Here we look at 19 crystals that contain caesium. Their Debye temperature, volume per atom and longitudinal speed of sound were calculated with PET-OMat-S, using UPET, and are given in the table. The mean atomic mass column is simply worked out from each formula.

```
crystal,structure,elastic Debye temperature (K),volume per atom (Å³),longitudinal speed of sound (km/s),mean atomic mass (u)
CsYSn2O6,P4/mmm,482.1,14.05,6.1,55.5
CsLuS2,R-3m,235.8,28.14,3.8,93.0
CsSnIBrCl,Pmmm,143.2,42.15,2.8,98.8
Cs2AgSbBr6,Fm-3m,131.3,36.82,2.7,97.5
Cs2CdPbBr6,P4/mmm,135.4,39.26,2.7,106.5
Cs2SnPbI3Cl3,Pmmm,128.8,44.30,2.6,107.9
Cs2ZnPbBr6,P4/mmm,133.4,37.76,2.6,101.8
CsSnI2Br,P4/mmm,125.5,46.93,2.6,117.1
Cs2AlAgBr6,Fm-3m,120.2,32.69,2.6,88.0
CsCdI2Cl,Pmmm,131.3,39.24,2.5,106.9
Cs3K9In2As6,Pm,128.2,36.57,2.4,71.5
CsSnI2Cl,Pmmm,107.9,44.08,2.3,108.2
CsSrI3,cubic perovskite,104.7,54.37,2.3,120.2
CsRbSnCl6,F-43m,127.7,33.20,2.2,61.1
Cs5Sr2Bi3,I4/mmm,107.8,53.07,2.2,146.7
Cs3KAg2Sb2,Pm,105.7,42.02,2.2,112.1
Cs4Sb3P3,Cm,102.9,45.35,2.0,99.0
Cs4Sn3PbI12,Pm,91.6,47.61,1.8,130.9
Cs4SnPb3I12,Pm,87.0,48.20,1.8,139.7
```

When we compare the Debye temperature with the longitudinal speed of sound, we see that a higher Debye temperature usually comes with a higher longitudinal speed of sound. One case that goes against this is Cs3K9In2As6 compared with Cs2AlAgBr6. With a Debye temperature of 128.2 K against 120.2 K, Cs3K9In2As6 has the higher Debye temperature, but its longitudinal speed of sound of 2.4 km/s is lower than the 2.6 km/s of Cs2AlAgBr6. CsYSn2O6 comes out with the highest Debye temperature in the table, 482.1 K, while Cs4SnPb3I12 has the lowest, 87.0 K.